# Calculated shear modulus and elastic constant C33 for crystals that contain nitrogen

The numbers below are calculated, not measured: shear modulus and elastic constant C33 for 14 crystals that contain nitrogen, obtained with MACE-MPA-0 in MACE.

```
crystal             shear modulus (GPa)  C33 (GPa)
Hf2NbC2N (P3m1)                     174      504.9
HfW5CN5 (P3m1)                      171      778.8
ScTaNO (P-6m2)                      146      518.5
Ti3NbN4 (P4/mmm)                    142      553.8
HfVCN (R3m)                         133      448.1
GdYN2 (P4/mmm)                      114      306.0
HfTaNbN3 (I4mm)                     112      507.1
NbV5C3N3 (P3m1)                     104      486.9
Nb8Al2C3N3 (P-3m1)                   96      335.7
Ga2In3N5 (R-3m)                      88      346.1
Zn2Co6BN (P4/mmm)                    85      352.3
ZrRuN2 (P4/mmm)                      71      493.7
ZrMoSiN (R3m)                        36       80.6
Co2BrN (P3m1)                        28      106.0
```

Of all the entries, Co2BrN has the lowest shear modulus (28 GPa), while Hf2NbC2N has the highest (174 GPa). Shear modulus and elastic constant C33 broadly move in the same direction in this set: a higher shear modulus tends to come with a higher elastic constant C33. Compare GdYN2 with ZrRuN2. Although GdYN2 has the higher shear modulus, 114 GPa against 71 GPa, its elastic constant C33 of 306.0 GPa is lower than that of ZrRuN2, 493.7 GPa. Hf2NbC2N and Ti3NbN4 are also an exception. The shear modulus of Hf2NbC2N (174 GPa) is higher than that of Ti3NbN4 (142 GPa), and still the elastic constant C33 of Hf2NbC2N (504.9 GPa) is lower than the 553.8 GPa of Ti3NbN4. Averaged over the 4 crystals that contain hafnium, the shear modulus comes to 148 GPa, compared with 91 GPa for the remaining ones.